### Minimum optical phonon frequency, maximum zone-centre phonon frequency without LO shift and transverse speed of sound across crystals of space group Imm2

For 8 crystals of space group Imm2 I calculated the minimum optical phonon frequency, maximum zone-centre phonon frequency without LO shift and transverse speed of sound with SevenNet-0, using SevenNet, and collected the results in the table below.

| crystal | min. optical phonon at Γ (cm⁻¹) | max. phonon at Γ, no LO shift (cm⁻¹) | transverse speed of sound (km/s) |
|---|---|---|---|
| CsRbPdIBr5 | 16.97 | 195.55 | 0.771 |
| AlGa3InSb5 | 34.91 | 294.67 | 1.712 |
| In3SbAsP | 43.25 | 273.80 | 1.693 |
| ScAu7Pt | 45.32 | 191.06 | 0.857 |
| AlGa3InAs5 | 46.35 | 320.25 | 2.239 |
| BaSrRu2O6 | 48.04 | 517.90 | 2.221 |
| AlGa3InP5 | 57.04 | 392.31 | 2.760 |
| AlGa3InN5 | 98.42 | 698.53 | 3.766 |

Maximum zone-centre phonon frequency without LO shift and transverse speed of sound broadly move in the same direction in this set: a higher maximum zone-centre phonon frequency without LO shift tends to come with a higher transverse speed of sound. For CsRbPdIBr5 and ScAu7Pt, the maximum zone-centre phonon frequency without LO shift is 195.55 cm⁻¹ and 191.06 cm⁻¹, and the transverse speed of sound is 0.771 km/s and 0.857 km/s. Here the crystal with the higher maximum zone-centre phonon frequency without LO shift has the lower transverse speed of sound, against the tendency. The mean transverse speed of sound is 2.619 km/s for the 4 crystals that contain gallium and 1.385 km/s for all the others. A word of caution: this kind of calculation says nothing about whether each crystal can actually be made, and some are known only on paper.